**Calculated distance to the site's neighbours and density of states near the Fermi level for point defects in crystals that contain hafnium**

The table below lists the distance to the site's neighbours and density of states near the Fermi level of 10 point defects in crystals that contain hafnium. All values were calculated with SCAN in VASP 6.6.1.

| crystal | crystal structure | defect | mean distance to neighbours (Å) | DOS within 0.4 eV of the Fermi level (states/eV per atom) |
|---|---|---|---|---|
| HfN | rock salt | 12.5% S | 2.4683 | 0.2 |
| Hf4C3N | R-3m | 25% Zr | 2.3477 | 0.1 |
| HfFe2 | cubic Laves | 25% Ta | 2.8850 | 0.6 |
| Hf2Ti3C2N3 | I4/mmm | 25% P | 2.3276 | 0.4 |
| Hf2Ti2CN3 | R3m | 25% Zr | 2.2550 | 0.3 |
| Zr3HfC2N2 | Cm | 25% S | 2.4902 | 0.3 |
| HfTi3Si8 | Amm2 | 12.5% In | 2.8918 | 0.3 |
| HfC | I4/mmm | 25% Sc, +0.5% biaxial strain in the (001) plane | 2.3247 | 0.3 |
| HfTiSi4 | Amm2 | 25% Ga | 2.6711 | 0.3 |
| HfNbCN | R3m | Mo-doped, cell of 28 atoms | 2.2605 | 0.3 |

The largest distance to the site's neighbours in the table belongs to HfTi3Si8 with 12.5% In (2.8918 Å). The smallest distance to the site's neighbours belongs to Hf2Ti2CN3 with 25% Zr (2.2550 Å). Knowing the distance to the site's neighbours of a crystal here tells one little about its density of states near the Fermi level.